For 14 point defects in crystals that contain cobalt, we calculated the substitution energy and change in volume per atom with MACE-MPA-0, using MACE 0.3.16, and collect the results here.

| crystal | crystal structure | defect | substitution energy (eV) | change in volume (%) |
|---|---|---|---|---|
| FeCoSi4 | R-3m | Zn-doped, cell of 24 atoms | 2.198 | 2.58 |
| LiCo2 | P6_3/mmc | Pd-doped, cell of 36 atoms | -0.237 | 1.93 |
| BaFeCoAs2 | I-4m2 | Mo-doped, cell of 25 atoms | 0.352 | 1.78 |
| Al4CoNi3 | P4/mmm | Au-doped, cell of 64 atoms | 1.077 | 1.21 |
| V3Co2NiSi3 | P3m1 | Zn-doped, cell of 36 atoms | 1.568 | 0.86 |
| TiNbCo4 | F-43m | Al-doped, cell of 24 atoms | -0.735 | 0.81 |
| Ti4Co4SbAs3 | P-43m | Sc-doped, cell of 24 atoms | -0.319 | 0.77 |
| V3Co | Pm-3n | Cu-doped, cell of 32 atoms | 1.174 | 0.71 |
| CoNi2Si6 | Immm | Al-doped, cell of 36 atoms | -0.366 | 0.44 |
| AlCo | CsCl type | Ga-doped, cell of 32 atoms | 0.637 | 0.20 |
| Co3Mo | P6_3/mmc | Fe-doped, cell of 24 atoms | 0.237 | 0.16 |
| Fe2Co3Ge | P-3m1 | Cr-doped, cell of 36 atoms | 0.422 | 0.02 |
| Al2GaCo3 | P4/mmm | Cu-doped, cell of 24 atoms | 0.976 | -0.39 |
| Al2CoRh | P4/mmm | Ni-doped, cell of 32 atoms | 0.893 | -0.74 |

- Here the change in volume per atom does not follow the substitution energy in any obvious way.
- The highest substitution energy in the table belongs to Zn-doped FeCoSi4 (2.198 eV), the lowest to Al-doped TiNbCo4 (-0.735 eV).
- The 3 crystals that contain silicon have a mean substitution energy of 1.133 eV, the others 0.407 eV.

Each defect is neutral, with its energy given for atoms exchanged with the pure elements.